Using PBEsol as implemented in SIESTA, the maximum atomic spin moments of 6 crystals of space group P3m1 were calculated. The results are shown below. Structural relaxation had been done earlier, with PBE+D3(BJ). The mean atomic mass follows from the formula, so it is not a calculated result.

\begin{tabular}{lrr}
\hline
crystal & mean atomic mass (u) & max. spin moment of an atom (μB) \\
\hline
ZrHfVS6 & 57.0 & 1.248 \\
V2Se3S & 61.8 & 0.873 \\
VSn2Se2S4 & 63.8 & 1.339 \\
ZrHfVTe6 & 120.7 & 1.610 \\
VSnTe4 & 113.3 & 1.710 \\
ZrHfVSe6 & 88.3 & 1.435 \\
\hline
\end{tabular}

As a rule, though with some exceptions, the crystals with the larger maximum atomic spin moments also have the higher mean atomic masses. Not every pair follows the pattern. For ZrHfVS6 and V2Se3S, the maximum atomic spin moments are 1.248 μB and 0.873 μB, so ZrHfVS6 has the larger maximum atomic spin moment, yet the mean atomic masses are 57.0 u and 61.8 u, and the mean atomic mass of ZrHfVS6 is the lower one. VSnTe4 shows the largest maximum atomic spin moment in the table (1.710 μB), while the smallest belongs to V2Se3S (0.873 μB). The series ZrHfVS6 1.248 μB, ZrHfVSe6 1.435 μB, ZrHfVTe6 1.610 μB replaces one element by the next heavier one in its group, and the maximum atomic spin moment increases each time.